Calculations with PBE, run in VASP 6.6.1, provide the volume per atom and density of the 11 crystals that contain selenium in the table below. We take the mean atomic mass from the chemical formula. No calculation is needed for it. PBE usually gives volumes slightly larger than measured, and so densities slightly too low.

```
crystal   structure  volume per atom (Å³)  density (g/cm³)  mean atomic mass (u)
InHgSe         Cmmm                  34.8              6.3                   131
Bi2Se3         C2/m                  31.3              7.0                   131
PbSe2I2      I4/mmm                  34.7              5.9                   124
IrSe2      fluorite                  19.4             10.0                   117
Cd4Se3        Pm-3m                  26.3              6.2                    98
GeSn2Se3       R-3m                  28.6              5.3                    91
GeSnSe3      P6/mmm                  31.8              4.5                    86
BeSe2          Cmmm                  26.5              3.5                    56
Zn4SeO3      P6_3mc                  14.7              5.5                    49
Be2Se          Pnma                  14.2              3.8                    32
Mg7Se            P1                  23.4              2.2                    31
```

The volume per atom and the mean atomic mass tend to rise together: a larger volume per atom usually comes with a higher mean atomic mass. The tendency does not hold for GeSnSe3 and IrSe2. Although GeSnSe3 has a larger volume per atom (31.8 Å³ against 19.4 Å³), its mean atomic mass is lower than that of IrSe2 (86 u against 117 u). Although the volume per atom of Bi2Se3 (31.3 Å³) almost equals that of GeSnSe3 (31.8 Å³), their mean atomic masses differ clearly: 131 u against 86 u.